The table lists the extinction coefficient at 193 nm, median optical transition energy, onset of strong absorption and reflectance at 589 nm of 10 crystals of three elements, as calculated with r2SCAN (shifted to the G0W0@r2SCAN gap) in VASP 6.6.1.

| crystal | extinction coefficient at 193 nm | median optical transition energy (eV) | onset of absorption above 10 per μm (eV) | reflectance at 589 nm (%) |
|---|---|---|---|---|
| KCdF3 (cubic perovskite) | 0.000 | 17.530 | 8.444 | 2.7 |
| Li3NbO4 (I-43m) | 0.028 | 11.082 | 6.703 | 10.1 |
| Si5SnN8 (Pm) | 0.205 | 11.636 | 6.163 | 10.7 |
| Li3BiO4 (I-43m) | 0.507 | 9.591 | 3.681 | 11.3 |
| W3MoO12 (I4mm) | 1.211 | 5.368 | 2.293 | 24.6 |
| CuBS2 (I-42d) | 1.405 | 6.558 | 3.666 | 23.6 |
| CaWS4 (I4_1/a) | 1.501 | 5.400 | 2.841 | 23.4 |
| CuBSe2 (I-42d) | 1.541 | 5.495 | 3.072 | 27.2 |
| CaWSe4 (I4_1/a) | 1.762 | 4.324 | 2.166 | 32.3 |
| MgAs2P2 (P2_1/c) | 2.666 | 4.873 | 2.345 | 32.4 |

The extinction coefficient at 193 nm is highest for MgAs2P2 and lowest for KCdF3, with values of 2.666 and 0.000 respectively. Crystals with a higher extinction coefficient at 193 nm mostly have a higher reflectance at 589 nm as well. An exception is seen for CaWS4 and W3MoO12: CaWS4 has the higher extinction coefficient at 193 nm of the two (1.501 against 1.211), yet its reflectance at 589 nm is lower (23.4 % against 24.6 %).